Calculations with PET-OMat-S, run in UPET, supply the mean nearest-neighbour distance and bulk modulus of the 21 crystals of space group Pm that contain silicon in the table.

```
crystal          mean nearest-neighbour distance (Å)  bulk modulus (GPa)
ZnAl6SiN8                                      1.845               188.8
Si3GeSnC3                                      1.984               131.9
HfSi3Ge2C2                                     2.072               116.8
Ni5Pt2IrSi8                                    2.322               172.4
Ni3IrSi4                                       2.323               175.7
Ni5Pd2PtSi8                                    2.338               158.5
Ni2PtIrSi4                                     2.340               178.2
Ni4PdPt3Si8                                    2.348               163.2
Ni3Pt5Si7Ge                                    2.378               165.5
Ni2PdIrSi2Ge2                                  2.378               151.4
HfNi3Si3Ge                                     2.395               140.0
CoRu3Si3Ge                                     2.401               196.3
NiRu3Si3Ge                                     2.408               192.2
NiPd3Si3Ge                                     2.411               139.1
Ni2Pd2Ir4Si5Ge3                                2.419               166.4
Ti4Ni4PtSi2Ge                                  2.420               166.4
Ti4Ni4Si2GeSn                                  2.430               151.1
PtRuSiGe                                       2.445               175.9
Ti3WSi4                                        2.478               163.6
ZrTi6PtSi8                                     2.500               137.5
ZrTi2TaSi4                                     2.519               154.9
```

At the top of the range in mean nearest-neighbour distance stands ZrTi2TaSi4 with 2.519 Å. At the bottom stands ZnAl6SiN8 with 1.845 Å. We find no clear connection between the bulk modulus and the mean nearest-neighbour distance among these crystals.